**Minimum direct gaps of crystals that contain barium**

Listed: 11 crystals that contain barium, with their minimum direct gaps from HSE06 calculations in VASP. The crystal structures were relaxed beforehand with PBE. The column of mean atomic mass is derived from the formula alone.

```
crystal       structure  minimum direct gap (eV)  mean atomic mass (u)
Ba3Ta2CdO9        P-3m1                    5.075                    69
BaMg2Sb2          P-3m1                    2.108                    86
BaTiSnPbO6     P4_2/mmc                    4.035                    61
BaCaTi2O6          Amm2                    4.072                    37
BaSc2HfO6           R32                    4.228                    50
Ba3Ti2SnO9         Pmm2                    3.879                    51
Ba3CdSb2O9        P-3m1                    1.672                    61
Ba2LaTaO6          C2/m                    5.126                    69
BaSc2SnO6            R3                    4.448                    44
Ba2NaLiPd2H6      P-3m1                    2.610                    44
BaHCl            P4/nmm                    4.605                    58
```

Minimum direct gap and mean atomic mass appear unrelated in these data. The calculations say nothing about whether every one of these crystals can be made. Some have only been described on paper.